Tabulated are calculated onset of strong absorption, elastic constant C12 and Young's modulus (PBEsol, VASP) for 6 crystals that contain strontium.

| crystal | onset of absorption above 10 per μm (eV) | C12 (GPa) | Young's modulus (GPa) |
|---|---|---|---|
| SrBi2O6 (P-31m) | 2.5 | 90 | 94 |
| SrTiO3 (cubic perovskite) | 2.6 | 103 | 291 |
| SrCaTi2O6 (P4/mmm) | 2.7 | 105 | 281 |
| Sr2ZrTiO6 (P4/mmm) | 3.2 | 127 | 260 |
| Sr2ZrSnO6 (P4/mmm) | 4.5 | 126 | 235 |
| SrSiO3 (cubic perovskite) | 6.6 | 157 | 382 |

The onset of strong absorption ranges from 2.5 eV for SrBi2O6 to 6.6 eV for SrSiO3. A higher elastic constant C12 tends to go with a higher onset of strong absorption. One departure: Sr2ZrTiO6 exceeds Sr2ZrSnO6 in elastic constant C12 (127 GPa against 126 GPa), while its onset of strong absorption of 3.2 eV is lower than the 4.5 eV of Sr2ZrSnO6. The 3 crystals that contain titanium have a mean onset of strong absorption of 2.8 eV, against 4.5 eV for the rest.